The table below lists the density and mean nearest-neighbour distance of 13 crystals of space group P3m1, calculated with rigid-ion Morse in LAMMPS. The mean atomic mass is not a product of the calculations. It is fixed by the chemical formula.

| crystal | mean atomic mass (u) | density (g/cm³) | mean nearest-neighbour distance (Å) |
|---|---|---|---|
| Zn5CoO6 | 40.2 | 5.71 | 1.96 |
| CaZn3O4 | 37.5 | 4.73 | 1.98 |
| CaZn2O3 | 36.5 | 4.40 | 2.00 |
| MgMnO2 | 27.8 | 3.55 | 2.01 |
| GeSn3O8 | 46.4 | 2.88 | 1.83 |
| TiSn3O8 | 44.3 | 2.68 | 1.86 |
| TiGe3O8 | 32.8 | 2.55 | 1.72 |
| Si2GeSnO8 | 31.3 | 2.52 | 1.67 |
| TiSiSn2O8 | 36.8 | 2.52 | 1.73 |
| Si3GeO8 | 23.7 | 2.20 | 1.61 |
| TiSi2GeO8 | 25.4 | 2.17 | 1.66 |
| ZrTi3O8 | 30.2 | 1.96 | 1.80 |
| TiSi3O8 | 21.7 | 1.95 | 1.62 |

Of the crystals in the table, Zn5CoO6 has the highest density (5.71 g/cm³) and TiSi3O8 the lowest (1.95 g/cm³). On the whole, the mean nearest-neighbour distance is larger where the density is higher, though the tendency is not strict.

The tendency does not hold for Zn5CoO6 and MgMnO2. Although the density of Zn5CoO6 is higher (5.71 g/cm³, compared with 3.55 g/cm³), its mean nearest-neighbour distance of 1.96 Å is smaller than the 2.01 Å of MgMnO2. Likewise, Si2GeSnO8 does not follow the tendency when set beside ZrTi3O8. Its density is higher (2.52 g/cm³ against 1.96 g/cm³ for ZrTi3O8), and yet its mean nearest-neighbour distance (1.67 Å) is smaller than that of ZrTi3O8 (1.80 Å).

Calculations of this kind do not establish whether all of these crystals can be made, and some of them exist only on paper.